# Computed formation energy and band gap for a set of crystals of space group R-3m that contain fluorine

The table lists the formation energy and band gap of 8 crystals of space group R-3m that contain fluorine, calculated with PBEsol in GPAW. The mean atomic mass is not a calculated result. It follows from the chemical formula.

| crystal | formation energy (eV/atom) | band gap (eV) | mean atomic mass (u) |
|---|---|---|---|
| Rb4AsF | -0.93 | 0.000 | 73 |
| Tl4AsF | -0.41 | 0.000 | 152 |
| LuTeF | -2.41 | 0.238 | 107 |
| LuSeF | -2.75 | 1.508 | 91 |
| Cs2HF | -1.42 | 3.146 | 71 |
| RbClF2 | -1.72 | 3.451 | 40 |
| RbBiF4 | -2.56 | 4.601 | 62 |
| BaCaF4 | -3.85 | 6.430 | 42 |

The table shows a broad inverse relation between band gap and mean atomic mass: a larger band gap usually accompanies a lower mean atomic mass. An exception is LuTeF: its band gap is larger than that of Rb4AsF (0.238 eV against 0.000 eV), yet its mean atomic mass is higher (107 u against 73 u).

Compared with measurement, band gaps from PBEsol are usually too small.